# Films with (110) faces: minimum direct gap and electron affinity

The table lists minimum direct gap and electron affinity for 13 films with (110) faces. All values were calculated with PBEsol in VASP.

| crystal | crystal structure | film | minimum direct gap (eV) | electron affinity (eV) |
|---|---|---|---|---|
| InTe(110) | C2/m | 8.3 Å | 0.81 | 4.792 |
| HgS(110) | zinc blende | 6.3 Å | 0.85 | 4.670 |
| Mg3Zn2O5(110) | – | 7 Å, Zn at the surface | 1.02 | 4.788 |
| AlGaInP3(110) | C222_1 | 10.6 Å | 1.03 | 4.358 |
| CdS(110) | zinc blende | 18.6 Å | 1.31 | 4.664 |
| SiGe(110) | C2/c | 9.9 Å, H-capped | 1.63 | 3.465 |
| ZnSe(110) | – | 12 Å, Se at the surface | 1.71 | 3.962 |
| CsKSe(110) | half-Heusler | 11.3 Å | 1.79 | 1.601 |
| GaAlN2(110) | P4/mmm | 4.1 Å | 2.04 | 3.363 |
| MgO(110) | rock salt | 14.9 Å | 2.17 | 2.511 |
| Ca3CdO4(110) | P4/mmm | 4.8 Å | 2.17 | 2.243 |
| ZrHfO4(110) | I4_1/a | 7.1 Å | 3.57 | 2.330 |
| CsCl(110) | CsCl type | 5.8 Å | 4.45 | 1.030 |

- The minimum direct gap ranges from 0.81 eV for InTe(110) to 4.45 eV for CsCl(110).
- Crystals with a larger minimum direct gap mostly have a smaller electron affinity.
- The tendency does not always hold. For MgO(110), the minimum direct gap is larger than for CsKSe(110) (2.17 eV against 1.79 eV), and still its electron affinity is larger (2.511 eV against 1.601 eV).